# Table of band gap, mean nearest-neighbour distance and density: crystals that contain magnesium

Below are the band gap, mean nearest-neighbour distance and density of 17 crystals that contain magnesium, as calculated using r2SCAN in VASP 6.6.1.

```
crystal       structure  band gap (eV)  mean nearest-neighbour distance (Å)  density (g/cm³)
Mg2CdSe2S        Cmc2_1           2.72                               2.5038            3.761
MgZn3CdSe5          R3m           1.55                               2.4881            4.910
MgBeSe2            R-3m           1.42                               2.5558            4.520
MgZnSe2           P-4m2           2.44                               2.4928            4.209
MgZn3SeS3            Pm           2.59                               2.3657            3.900
MgZn5TeSe3S2         Pm           1.37                               2.4133            4.671
MgGeO2             Pnma           1.40                               1.9043            4.002
Mg2Zn3TeS4          R3m           0.69                               2.3937            3.687
MgSc2PbO6          Imm2           0.94                               2.0471            5.658
MgZn2Si2GeP6         Cm           0.00                               2.2682            3.227
MgZnHg2O4          Pmmm           0.00                               2.3083            9.189
MgBe3Te4          P-43m           2.52                               2.5223            4.597
LaMgScO4           Aem2           3.96                               2.0227            5.121
MgCdSe2           P-6m2           0.77                               2.6331            4.665
MgZnCd3Te4Se       C222           1.44                               2.6992            5.236
MgBe4Au3             R3           0.00                               2.4175           10.349
La2MgGeO6           R-3           4.92                               2.0196            6.670
```

The mean nearest-neighbour distance shows no clear dependence on the density in these results. At the top of the range for density is MgBe4Au3, with 10.349 g/cm³. At the bottom is MgZn2Si2GeP6, with 3.227 g/cm³. Whether each of these crystals can actually be prepared is not shown by such calculations, and some of them are purely hypothetical.